**Crystals of space group Cm that contain nitrogen: calculated band gap, formation energy and mean nearest-neighbour distance**

The table below lists band gap, formation energy and mean nearest-neighbour distance for 11 crystals of space group Cm that contain nitrogen. All values were calculated with LDA in Quantum ESPRESSO. As is usual for LDA, the band gaps are expected to be smaller than measured.

<table>
<tr><th>crystal</th><th>band gap (eV)</th><th>formation energy (eV/atom)</th><th>mean nearest-neighbour distance (Å)</th></tr>
<tr><td>YAlGaN3</td><td>2.19</td><td>−1.453</td><td>1.9450</td></tr>
<tr><td>YScN2</td><td>0.00</td><td>−2.155</td><td>2.2721</td></tr>
<tr><td>AlGaB3P3N2</td><td>0.00</td><td>−0.374</td><td>1.7653</td></tr>
<tr><td>ScGaN2</td><td>2.06</td><td>−1.336</td><td>1.9657</td></tr>
<tr><td>Zr3HfC2N2</td><td>0.00</td><td>−1.620</td><td>2.2712</td></tr>
<tr><td>Nb4CN3</td><td>0.00</td><td>−1.266</td><td>2.2040</td></tr>
<tr><td>AlIn3N4</td><td>0.47</td><td>−0.528</td><td>2.0026</td></tr>
<tr><td>Al2B3P3N2</td><td>0.00</td><td>−0.518</td><td>1.7628</td></tr>
<tr><td>ScInN2</td><td>1.47</td><td>−1.094</td><td>2.0913</td></tr>
<tr><td>TaNb3C2N2</td><td>0.00</td><td>−0.908</td><td>2.0758</td></tr>
<tr><td>Al3B3Sb2N4</td><td>0.00</td><td>−0.481</td><td>1.7329</td></tr>
</table>

In this set, the mean nearest-neighbour distance spans 1.7329 Å (Al3B3Sb2N4) to 2.2721 Å (YScN2). Crystals with a larger mean nearest-neighbour distance tend to have a lower formation energy. An exception appears for ScInN2 and YAlGaN3, where ScInN2 has the larger mean nearest-neighbour distance (2.0913 Å against 1.9450 Å) but a higher formation energy (−1.094 eV/atom against −1.453 eV/atom).